Crystals that contain titanium: calculated density, maximum atomic spin moment and mean nearest-neighbour distance

We begin with a table of 9 crystals that contain titanium. It shows the density, maximum atomic spin moment and mean nearest-neighbour distance of each crystal, calculated in VASP 6.6.1 with PBEsol.

```
crystal                 density (g/cm³)  max. spin moment of an atom (μB)  mean nearest-neighbour distance (Å)
YTiO3 (P6_3/mmc)                  4.914                               0.2                                2.032
TiCd2 (P6_3/mmc)                  7.777                               1.0                                2.839
TiTa2Cr2C5 (I4/mmm)               9.588                               1.7                                2.070
ZrTi2NbO8 (I-4m2)                 4.750                               0.4                                1.851
Ti4MnFeO8 (F-43m)                 4.766                               4.2                                1.980
Ca2TiMn2O8 (C2/m)                 4.011                               2.7                                1.951
Ti2TaNbO8 (Pnc2)                  6.340                               0.4                                1.975
Ba4TiTa2FeO12 (I4/mmm)            7.586                               3.7                                2.133
TiGa3In2Sb6 (Pmm2)                5.448                               0.7                                2.689
```

In most cases, a crystal whose mean nearest-neighbour distance is larger also has a density that is higher. The tendency does not hold for every pair. Compare YTiO3 and Ti2TaNbO8: YTiO3 has the larger mean nearest-neighbour distance (2.032 Å against 1.975 Å), while its density is lower (4.914 g/cm³ against 6.340 g/cm³). A similar mean nearest-neighbour distance does not imply a similar density, as Ca2TiMn2O8 (1.951 Å, 4.011 g/cm³) and Ti2TaNbO8 (1.975 Å, 6.340 g/cm³) show.